### Computed band gap, volume per atom and density of selected crystals that contain carbon

We calculated the band gap, volume per atom and density of 9 crystals that contain carbon with PBE+D3(BJ), using VASP 6.6.1. The results are collected in the table.

```
crystal	structure	band gap (eV)	volume per atom (Å³)	density (g/cm³)
H23C2NO10	P1	4.7	10.8	0.9
H4CO	P2_12_12_1	5.6	8.4	1.1
H2CClF	P2_1	6.0	14.1	1.6
AsPH8C4S2O	P-1	3.0	11.3	2.1
CaC8	P6/mmm	0.0	10.5	2.4
C3O	Fm-3m	0.0	7.0	3.1
HCBr3	P6_3	3.5	24.1	3.5
Cr2AlC	P6_3/mmc	0.0	10.8	5.5
Zr12C	P1	0.0	21.5	6.6
```

In most cases, the crystals with a higher density are those with a smaller band gap. Compare H2CClF with H23C2NO10. The density of H2CClF is higher (1.6 g/cm³ against 0.9 g/cm³), while its band gap is larger (6.0 eV against 4.7 eV), contrary to the tendency.